## Sheets that contain selenium: band gap and mean nearest-neighbour distance

The workflow computed band gap and mean nearest-neighbour distance for 11 sheets that contain selenium. It used PBE+D3(BJ) as the method and GPAW as the program. The results are collected in the following table.

```
crystal                         form  band gap (eV)  mean nearest-neighbour distance (Å)
BiSb5Te6Se3             single layer          0.682                                 2.98
Sc3BiTe5Se              single layer          0.651                                 2.81
WTeSe            parallel, Te over W          0.770                                 2.60
TaSe2        turned 180°, Se over Se          0.000                                 2.60
ZrHfSe6                     2 layers          0.000                                 2.57
GeSe2                       4 layers          0.000                                 2.57
VTeSe                       3 layers          0.000                                 2.54
TaSeS                       2 layers          0.000                                 2.51
TaNbSe2S2                   2 layers          0.000                                 2.51
Mo2TeSe2S               single layer          1.372                                 2.49
Mo2Se3S                 single layer          1.553                                 2.46
```

The mean nearest-neighbour distance ranges from 2.46 Å for Mo2Se3S to 2.98 Å for BiSb5Te6Se3. No clear tendency links the mean nearest-neighbour distance to the band gap in these data. TaSeS and Mo2TeSe2S stand close together in mean nearest-neighbour distance, at 2.51 Å and 2.49 Å. In band gap they are clearly apart, at 0.000 eV and 1.372 eV.